What the table holds is the Poisson's ratio, bulk modulus, longitudinal speed of sound and elastic constant C13 of 12 crystals that contain cadmium, and every value comes from a PET-OMat-S calculation run in UPET.

```
crystal,structure,Poisson's ratio,bulk modulus (GPa),longitudinal speed of sound (km/s),C13 (GPa)
CdCu2O3,P6_3mc,0.438,109.89,4.64,94.44
LaCdIr,P-62m,0.352,88.76,3.49,73.30
CdMoSnO6,P312,0.342,103.57,5.10,58.72
CdHgS2,P-4m2,0.349,51.08,3.54,44.57
CdNiSe2,R3m,0.429,55.54,3.40,43.96
Cd2HgSe2S,I-4m2,0.347,45.49,3.35,39.78
Mg2Zn5CdS8,R3m,0.314,61.52,5.19,37.41
Cd4HgS5,R3m,0.351,52.58,3.85,35.21
CdPbTeSe,R3m,0.345,45.70,2.99,34.69
MgCd4Se5,R3m,0.345,44.71,3.64,29.91
HgCdSe2,R3m,0.348,42.64,3.10,28.34
MnCdAsCl,R3m,0.388,32.37,3.21,22.45
```

Nothing in the table has an elastic constant C13 above that of CdCu2O3, 94.44 GPa, or below that of MnCdAsCl, 22.45 GPa. On the whole, elastic constant C13 and bulk modulus go up together, in the sense that crystals whose elastic constant C13 is higher mostly have a higher bulk modulus. Take CdHgS2 and Mg2Zn5CdS8, though. The elastic constant C13 of CdHgS2 is higher, 44.57 GPa to 37.41 GPa, but its bulk modulus, at 51.08 GPa, is lower than the 61.52 GPa of Mg2Zn5CdS8. A further pair goes against the trend. Comparing Cd2HgSe2S with Cd4HgS5, the elastic constant C13 is 39.78 GPa against 35.21 GPa, so Cd2HgSe2S has the higher elastic constant C13, while its bulk modulus comes out lower: 45.49 GPa against 52.58 GPa.

Here the calculations say nothing about whether each crystal can be made. Some of them exist only on paper.